The table lists the shear modulus, density, volume per atom and transverse speed of sound of 9 crystals that contain cadmium, calculated with SevenNet-l3i5 in SevenNet.

| crystal | shear modulus (GPa) | density (g/cm³) | volume per atom (Å³) | transverse speed of sound (km/s) |
|---|---|---|---|---|
| CdNi2Si (P6_3/mmc) | 49.07 | 7.64 | 14.004 | 2.5 |
| Sr5CdO6 (Pmmm) | 48.90 | 5.28 | 16.948 | 3.0 |
| Mg2Zn3CdO6 (R3) | 36.91 | 4.82 | 13.022 | 2.8 |
| Sr4MgCdSi4O14 (P-4) | 34.27 | 3.85 | 14.813 | 3.0 |
| Zn3CdO4 (Amm2) | 26.18 | 5.48 | 14.117 | 2.2 |
| Cd4SiGe3As4P4 (P1) | 21.79 | 4.76 | 24.389 | 2.1 |
| CdP4 (P2_1/c) | 16.29 | 3.73 | 21.018 | 2.1 |
| CdS (zinc blende) | 15.32 | 4.58 | 26.204 | 1.8 |
| Cd4Hg2TeSe5 (P3m1) | 12.06 | 6.07 | 31.286 | 1.4 |

A higher transverse speed of sound generally went together with a higher shear modulus. One exception was Sr4MgCdSi4O14: its transverse speed of sound was higher than that of CdNi2Si (3.0 km/s against 2.5 km/s), yet its shear modulus was lower (34.27 GPa against 49.07 GPa). Averaged over the 4 crystals that contain oxygen, the transverse speed of sound was 2.8 km/s. For the remaining crystals the mean was 2.0 km/s. Calculations of this kind did not show whether all of these crystals can be made, and some exist only on paper.